# Table of electron affinity, band gap and ionisation energy for films with (100) faces

Below you find the electron affinity, band gap and ionisation energy of 11 films with (100) faces. None of these values were measured. They were calculated with PBE in CP2K. Before these calculations, the structures were relaxed. The method used for that step was PBEsol.

```
crystal          crystal structure    film  electron affinity (eV)  band gap (eV)  ionisation energy (eV)
GeO2(100)                 P4_2/mnm   6.6 Å                    6.34            2.2                    8.53
HfTiO4(100)                P-42_1m   4.7 Å                    4.15            3.7                    7.82
TiO2(100)                 P4_2/mnm   6.9 Å                    5.64            2.1                    7.77
ZrTiO4(100)                   C2/m   6.1 Å                    4.07            3.6                    7.68
TaAlO4(100)                   C2/m  17.4 Å                    3.83            3.8                    7.66
ZrHfO4(100)                  I-4m2   6.0 Å                    2.93            3.7                    6.61
MgZn3Hg2O6(100)                 C2   5.1 Å                    4.13            1.8                    5.97
Si3GeC2(100)                  Imm2   6.2 Å                    4.83            0.4                    5.27
Si2GeC(100)                 Pmn2_1  10.1 Å                    4.70            0.3                    5.00
Al4GaAs5(100)                  I-4  18.0 Å                    4.31            0.7                    4.96
BaSrTiO4(100)                 I4mm   5.9 Å                    1.74            1.8                    3.54
```

Now compare the ionisation energy with the band gap. Crystals with a higher ionisation energy mostly have a larger band gap as well. This is a tendency, not a strict rule. Here is one exception. The ionisation energy of GeO2(100) is 8.53 eV, and that of TaAlO4(100) is 7.66 eV. So GeO2(100) has the higher ionisation energy. But the band gap of GeO2(100) is smaller: 2.2 eV, compared with 3.8 eV for TaAlO4(100). Some crystals contain oxygen. There are 8 of them. On average, their ionisation energy is 6.95 eV. For the others, the average is 5.08 eV.